## Calculated minimum direct gap and effective electron mass of crystals of space group P3m1

For 7 crystals of space group P3m1, the minimum direct gap and effective electron mass were computed with rSCAN, using Quantum ESPRESSO. The results are given in the table. Before these calculations, the structures were relaxed with a different method, r2SCAN.

```json
[
  {"crystal": "Mg2ZnCdO4", "minimum direct gap (eV)": 1.2, "electron mass (mₑ)": 0.30},
  {"crystal": "AlBN2", "minimum direct gap (eV)": 4.8, "electron mass (mₑ)": 0.93},
  {"crystal": "ZrCdN2", "minimum direct gap (eV)": 1.5, "electron mass (mₑ)": 0.26},
  {"crystal": "MgZrN2", "minimum direct gap (eV)": 3.4, "electron mass (mₑ)": 0.83},
  {"crystal": "LaScO3", "minimum direct gap (eV)": 4.2, "electron mass (mₑ)": 0.99},
  {"crystal": "MgZnO2", "minimum direct gap (eV)": 2.3, "electron mass (mₑ)": 0.28},
  {"crystal": "Sc5BN6", "minimum direct gap (eV)": 2.0, "electron mass (mₑ)": 0.33}
]
```

Crystals with a larger minimum direct gap mostly have a larger effective electron mass as well, though this is a tendency and not a strict rule. Compare AlBN2 with LaScO3. Although AlBN2 has the larger minimum direct gap (4.8 eV versus 4.2 eV), its effective electron mass of 0.93 mₑ is smaller than the 0.99 mₑ of LaScO3. Looking at the minimum direct gap column, the largest value is 4.8 eV for AlBN2 and the smallest is 1.2 eV for Mg2ZnCdO4.